For 9 crystals of space group P4/mmm I calculated the density of states near the Fermi level and Fermi velocity with PBEsol, using FLEUR, and collected the results below. Before these calculations, the structures had been relaxed with r2SCAN. Mean atomic mass is listed for reference. It follows from the formula.

```
crystal  mean atomic mass (u)  DOS within 0.2 eV of the Fermi level (states/eV per atom)  mean Fermi velocity (×10⁵ m/s)
NbCo2Ru                 77.96                                                       1.05                             3.3
GaAgRe2                137.50                                                       0.87                             4.4
SnSF2                   47.19                                                       0.81                             1.7
GaAuRe2                159.78                                                       0.77                             4.6
GaCuRe2                126.42                                                       0.70                             4.9
TiAlCu2                 50.49                                                       0.64                             4.6
AlGaNi2                 53.52                                                       0.43                             6.9
ZnGeTe2                 98.30                                                       0.25                             5.9
AlCu2W                  84.48                                                       0.25                             6.8
```

The highest Fermi velocity belongs to AlGaNi2 (6.9 ×10⁵ m/s), the lowest to SnSF2 (1.7 ×10⁵ m/s). Crystals with a higher density of states near the Fermi level mostly have a lower Fermi velocity, though not in every case. This does not hold for AlGaNi2 and ZnGeTe2, though: the density of states near the Fermi level of AlGaNi2 is higher (0.43 states/eV per atom compared with 0.25 states/eV per atom), yet its Fermi velocity is higher than that of ZnGeTe2 (6.9 ×10⁵ m/s compared with 5.9 ×10⁵ m/s). With only one element changing down its group, the Fermi velocity goes up and down: GaCuRe2 4.9 ×10⁵ m/s, GaAgRe2 4.4 ×10⁵ m/s, GaAuRe2 4.6 ×10⁵ m/s. Averaged over the 3 crystals that contain aluminium, the Fermi velocity is 6.1 ×10⁵ m/s. For the rest it is 4.1 ×10⁵ m/s.